Calculations with PET-OMAD-S in UPET gave the density, shear modulus and entropy at 298 K of 11 crystals that contain ruthenium, which are listed in the table.

| crystal | structure | density (g/cm³) | shear modulus (GPa) | entropy at 298 K (J/(K·mol of atoms)) |
|---|---|---|---|---|
| Ba2RuH6 | Fm-3m | 5.0 | 20.0 | 16.9 |
| AlRu | NiAs type | 7.7 | 54.7 | 28.3 |
| YRu2Ge2 | I4/mmm | 8.4 | 56.3 | 32.5 |
| Ta3NbRu4Sb4 | P-43m | 11.0 | 59.1 | 33.5 |
| TaNbRu2Sb2 | P-4m2 | 10.4 | 59.9 | 32.9 |
| AlRu2Mo | Heusler | 9.7 | 88.2 | 28.8 |
| ScTi3Ru4 | Im-3m | 8.5 | 90.1 | 27.4 |
| Al2Ru | Fddd | 6.3 | 96.1 | 22.3 |
| CoRuSi2 | P4/mmm | 7.9 | 98.1 | 25.9 |
| Al2RuOs | P4/mmm | 10.8 | 104.6 | 26.4 |
| PdRu | P4/mmm | 12.4 | 127.7 | 32.7 |

In most pairs of crystals, the one with the higher density also had the higher entropy at 298 K. An example that did not follow was Al2RuOs against YRu2Ge2. The density was 10.8 g/cm³ for Al2RuOs and 8.4 g/cm³ for YRu2Ge2, yet the entropy at 298 K of Al2RuOs (26.4 J/(K·mol of atoms)) was lower than that of YRu2Ge2 (32.5 J/(K·mol of atoms)). A close match in density (11.0 g/cm³ for Ta3NbRu4Sb4, 10.8 g/cm³ for Al2RuOs) did not carry over to the entropy at 298 K, which was 33.5 J/(K·mol of atoms) and 26.4 J/(K·mol of atoms) respectively.